Films with (110) faces that contain cobalt compared by mean nearest-neighbour distance and surface energy

Each row of the table belongs to one of 13 films with (110) faces that contain cobalt and shows its mean nearest-neighbour distance and surface energy, as UPET calculates them with PET-OMat-S.

| crystal | crystal structure | film | mean nearest-neighbour distance (Å) | surface energy (J/m²) |
|---|---|---|---|---|
| MnCoNi2(110) | Pmmm | 6.2 Å | 2.455 | 1.964 |
| MnGaCo2(110) | Heusler | 4.0 Å | 2.455 | 2.002 |
| FeCoNi2(110) | Pmm2 | 6.1 Å | 2.452 | 2.071 |
| Al5Co2NiIr2(110) | P2/m | 5.3 Å | 2.445 | 2.352 |
| FeCo2Ge(110) | Heusler | 6.1 Å | 2.434 | 1.610 |
| FeCo(110) | CsCl type | 6.0 Å | 2.422 | 2.346 |
| Co(110) | fcc | 11.2 Å | 2.418 | 2.498 |
| MnCo(110) | CsCl type | 9.9 Å | 2.416 | 2.387 |
| AlFe2Co3(110) | P4/mmm | 8.1 Å | 2.403 | 2.207 |
| CoGe(110) | C2/m | 7.1 Å | 2.357 | 1.450 |
| CoMoSi(110) | half-Heusler | 5.8 Å | 2.333 | 1.952 |
| CoNiSi4(110) | C2/m | 10.8 Å | 2.291 | 1.668 |
| MnCoB4(110) | Pmm2 | 9.4 Å | 1.821 | 2.091 |

Compare CoGe(110) and CoMoSi(110): the mean nearest-neighbour distance is 2.357 Å and 2.333 Å, nearly equal, while the surface energy is 1.450 J/m² and 1.952 J/m². The data give no clear link between the surface energy and the mean nearest-neighbour distance.